### Interlayer binding energy and band gap across sheets that contain antimony

The table lists interlayer binding energy and band gap for 9 sheets that contain antimony. All values were calculated with PBE+D3(BJ) in GPAW.

```json
[
  {"crystal": "BiSbSe3", "form": "parallel, Se over a deeper Se", "binding energy of the two layers (J/m²)": 0.403, "band gap (eV)": 0.363},
  {"crystal": "BiSbTe2S", "form": "turned 180°, Te over S", "binding energy of the two layers (J/m²)": 0.409, "band gap (eV)": 0.533},
  {"crystal": "Sb2Te3", "form": "turned 180°, Te over Te", "binding energy of the two layers (J/m²)": 0.237, "band gap (eV)": 0.544},
  {"crystal": "InSbTe2Se", "form": "parallel, Te over In", "binding energy of the two layers (J/m²)": 0.406, "band gap (eV)": 0.000},
  {"crystal": "ScSbTe2Se", "form": "parallel, Te over Se", "binding energy of the two layers (J/m²)": 0.447, "band gap (eV)": 0.000},
  {"crystal": "InSbTe3", "form": "turned 180°, Te over a deeper Te", "binding energy of the two layers (J/m²)": 0.418, "band gap (eV)": 0.000},
  {"crystal": "Sb2Te2Se", "form": "turned 180°, Se over a deeper Te", "binding energy of the two layers (J/m²)": 0.415, "band gap (eV)": 0.380},
  {"crystal": "BiSbTe2Se", "form": "parallel, Te over Sb", "binding energy of the two layers (J/m²)": 0.384, "band gap (eV)": 0.496},
  {"crystal": "NbSbC2", "form": "parallel, Sb over Nb", "binding energy of the two layers (J/m²)": 0.908, "band gap (eV)": 0.000}
]
```

Sort the crystals by band gap. The interlayer binding energy then mostly falls along the list. So a larger band gap tends to go with a lower interlayer binding energy. Compare BiSbTe2S with BiSbSe3. BiSbTe2S has the larger band gap: 0.533 eV against 0.363 eV. Its interlayer binding energy is higher, though: 0.409 J/m² against 0.403 J/m². Sb2Te2Se versus InSbTe2Se is likewise an exception. Band gap: 0.380 eV for Sb2Te2Se, 0.000 eV for InSbTe2Se. So Sb2Te2Se has the larger band gap. Interlayer binding energy: 0.415 J/m² for Sb2Te2Se, 0.406 J/m² for InSbTe2Se. So its interlayer binding energy is higher.